### Reading a table of volume per atom and formation energy for crystals of space group R3m

We calculated the volume per atom and formation energy of 15 crystals of space group R3m with PET-OMAD-S, running the calculations in UPET 0.3.1. The table gathers the results. The mean atomic mass was not calculated in the usual sense. You can get it from the formula alone.

<table>
<tr><th>crystal</th><th>volume per atom (Å³)</th><th>mean atomic mass (u)</th><th>formation energy (eV/atom)</th></tr>
<tr><td>Ga3B2Sb5</td><td>23.873</td><td>83.96</td><td>0.2078</td></tr>
<tr><td>Si5C3</td><td>12.278</td><td>22.06</td><td>0.1340</td></tr>
<tr><td>Si3Ge5Sn2</td><td>23.987</td><td>68.48</td><td>0.0712</td></tr>
<tr><td>Si5Ge2</td><td>20.700</td><td>40.81</td><td>0.0092</td></tr>
<tr><td>Ge2SnN4</td><td>11.059</td><td>45.71</td><td>-0.0248</td></tr>
<tr><td>GaAuAsP</td><td>21.537</td><td>93.15</td><td>-0.0352</td></tr>
<tr><td>MgSiGe</td><td>19.619</td><td>41.67</td><td>-0.0408</td></tr>
<tr><td>BeHg4Te4Se</td><td>30.869</td><td>140.07</td><td>-0.1397</td></tr>
<tr><td>AlSbPN</td><td>16.430</td><td>48.43</td><td>-0.2362</td></tr>
<tr><td>Al4As2PN</td><td>18.895</td><td>37.84</td><td>-0.4441</td></tr>
<tr><td>BePbTeS</td><td>22.429</td><td>93.97</td><td>-0.4527</td></tr>
<tr><td>Li4GaIn3Se8</td><td>24.947</td><td>67.11</td><td>-0.7735</td></tr>
<tr><td>Zn5SeS4</td><td>19.825</td><td>53.41</td><td>-0.7908</td></tr>
<tr><td>Mg4Te2SeS</td><td>28.563</td><td>57.93</td><td>-1.0296</td></tr>
<tr><td>YSc3In3N7</td><td>12.187</td><td>47.59</td><td>-1.0692</td></tr>
</table>

Scanning the volume per atom column, you will find the largest value for BeHg4Te4Se, at 30.869 Å³, and the smallest for Ge2SnN4, at 11.059 Å³. As a rough rule, crystals with a larger volume per atom also tend to have a higher mean atomic mass. The trend breaks for Si5Ge2 and AlSbPN: Si5Ge2 has a larger volume per atom (20.700 Å³, against 16.430 Å³ for AlSbPN), but the mean atomic mass of Si5Ge2 is lower, at 40.81 u against 48.43 u.